For 12 crystals that contain nitrogen I give here the minimum direct gaps. The values come from my own calculations with LAK, run in VASP. Before these calculations I relaxed the crystal structures with a different method, PBEsol. Unlike the other columns, the mean atomic mass comes from the formula and not from any calculation.

\begin{tabular}{lrrr}
\hline
crystal & structure & minimum direct gap (eV) & mean atomic mass (u) \\
\hline
LiNO3 & R-3c & 4.0 & 13.8 \\
V3Al3N8 & R3 & 0.6 & 24.7 \\
Sc3Ti2N3O4 & I-4m2 & 1.0 & 28.1 \\
YSc2Al2N5 & R3m & 1.7 & 30.3 \\
YSc2AlN4 & I-4m2 & 1.0 & 32.7 \\
YAl2GaN4 & P-42m & 3.4 & 33.6 \\
YSc2GaN4 & P1 & 1.4 & 38.1 \\
Sc3InN4 & Pmmm & 1.3 & 38.2 \\
Si2PbN4 & P2\_1/m & 1.5 & 45.6 \\
La3Ti2N3O4 & I-4m2 & 1.6 & 51.5 \\
Sr2TiBr2N2 & I4/mmm & 0.8 & 58.7 \\
LuYN2 & P4/mmm & 0.8 & 73.0 \\
\hline
\end{tabular}

In this table the minimum direct gap and the mean atomic mass show no clear relation. The largest minimum direct gap in the table belongs to LiNO3 (4.0 eV), the smallest to V3Al3N8 (0.6 eV).